**Crystals that contain aluminium: formation energy and density**

For 6 crystals that contain aluminium, the table gives the formation energy and density as LDA calculations in VASP 6.6.1 yield them. The calculations play no part in the mean atomic mass, which the formula already gives.

| crystal | formation energy (eV/atom) | density (g/cm³) | mean atomic mass (u) |
|---|---|---|---|
| AlPt3 (Cu3Au type) | -0.719 | 17.71 | 153 |
| NbAlRu2 (Heusler) | -0.637 | 9.47 | 81 |
| AlNi3 (Cu3Au type) | -0.473 | 7.97 | 51 |
| Zr2Al3Sn3 (P-4m2) | -0.262 | 6.55 | 77 |
| AlIn3Sb3N (R3m) | -0.009 | 5.91 | 94 |
| AlB2P3 (P3m1) | -0.248 | 2.81 | 24 |

The table shows a tendency for the density to decrease as the formation energy increases. Compare AlIn3Sb3N with AlB2P3: the formation energy of AlIn3Sb3N, -0.009 eV/atom, exceeds that of AlB2P3, -0.248 eV/atom, yet the density of AlIn3Sb3N, 5.91 g/cm³, is higher than the 2.81 g/cm³ of AlB2P3.